Each of the 17 crystals that contain oxygen in the table was calculated with PBEsol in GPAW, and the rows give the resulting effective electron mass and band gap.

```
crystal       structure  electron mass (mₑ)  band gap (eV)
K4ZnCd3O6            P1                 0.2          0.766
Sr2InPO6          Fm-3m                 0.3          1.440
Sn2Pb4Sb2O13       Imm2                 0.3          1.236
LuAlGa2O6            R3                 0.3          3.365
HfSnPb2O6          P4mm                 0.3          2.325
ZnAl2O4          spinel                 0.3          3.925
Ba2MgGe2O7      P-42_1m                 0.4          3.609
Sr3ZrHfSnO9        Amm2                 0.4          3.938
Sn2Pb4Bi2O13       Imm2                 0.4          0.937
BaSrZrSnO6          I-4                 0.5          4.048
ScAuO2         P6_3/mmc                 0.6          1.733
Ta2MnSnO8          C2/m                 0.7          0.835
Si6GeSnO16           C2                 0.8          3.927
LuYV2O8           I-4m2                 1.1          2.876
KCu3O2             R-3m                 1.4          1.283
YScO3                Cm                 2.1          3.750
KTi2AlO6           Amm2                 2.2          3.058
```

The largest effective electron mass in this set belongs to KTi2AlO6 (2.2 mₑ) and the smallest to K4ZnCd3O6 (0.2 mₑ). In these data the band gap does not follow the effective electron mass in any evident way. For the 3 crystals that contain potassium, the effective electron mass averages 1.3 mₑ. The others average 0.6 mₑ.

These results say nothing about whether every crystal listed can be made. Some are known only from calculations.